Calculations with G0W0@PBE in VASP yield the band gaps for 18 crystals of space group P3m1. These values make up the table. A separate relaxation with PBE supplied the crystal structures. The formula alone fixes the mean atomic mass listed in the table.

| crystal | band gap (eV) | mean atomic mass (u) |
|---|---|---|
| AlGaBN3 | 4.126 | 24.92 |
| Ga3InP4 | 1.506 | 55.99 |
| LiAlO2 | 4.322 | 16.48 |
| ZrHfTiO6 | 3.276 | 45.95 |
| ZnCd2Te2Se | 0.959 | 104.06 |
| MgHgS2 | 1.405 | 72.25 |
| AlGa2As2P | 1.504 | 57.87 |
| Ga2AsP | 1.321 | 61.34 |
| Na3Li3Sb2 | 1.522 | 41.66 |
| Ga4As3P | 1.168 | 66.83 |
| Ga5InAs3P3 | 1.213 | 65.09 |
| MgZn2SnO4 | 0.766 | 42.22 |
| MgZnHgTe3 | 0.844 | 112.18 |
| MgZnSe2 | 2.657 | 61.91 |
| MgZn3O4 | 2.382 | 35.56 |
| Al3GaB2N6 | 4.921 | 21.36 |
| ZnPbTeSe | 1.025 | 119.79 |
| Na2Li2Se3S | 1.495 | 41.10 |

Among these crystals, Al3GaB2N6 reaches the largest band gap. The crystal with the smallest band gap is MgZn2SnO4. Where the band gap is larger, the mean atomic mass is usually lower. The tendency does not hold for MgHgS2 and MgZn2SnO4. Although the band gap is larger for MgHgS2, at 1.405 eV compared with 0.766 eV, its mean atomic mass of 72.25 u is higher than the 42.22 u of MgZn2SnO4. Averaged over the 4 crystals that contain aluminium, the band gap is 3.718 eV. For the remaining crystals the mean is 1.538 eV.